This table gives the density and volume per atom of 7 crystals that contain zinc as calculated with PBE in VASP. The column of mean atomic mass comes from the formula, not from the calculations.

```
crystal	structure	mean atomic mass (u)	density (g/cm³)	volume per atom (Å³)
ZnSO4	F-43m	27	2.2	20.259
ZnGe3O4	Cmmm	43	5.7	12.717
BaCa7Zn4S12	Pm	44	3.3	22.298
Zn3SnSe4	P4/mmm	79	6.1	21.540
Zn3CdTe3S	Pmm2	90	5.3	28.419
CaZn2BiAs	P3m1	91	6.1	24.741
ZnSnBiSb	R3m	129	7.6	28.282
```

In most pairs of crystals, the one with the larger volume per atom also has the higher mean atomic mass. ZnSO4 and ZnGe3O4 go against this tendency: ZnSO4 has the larger volume per atom (20.259 Å³ against 12.717 Å³), yet its mean atomic mass is lower, 27 u against 43 u. The largest volume per atom in this set belongs to Zn3CdTe3S (28.419 Å³) and the smallest to ZnGe3O4 (12.717 Å³).

It is usual for PBE to give slightly larger volumes than measurement, so the calculated densities are slightly low.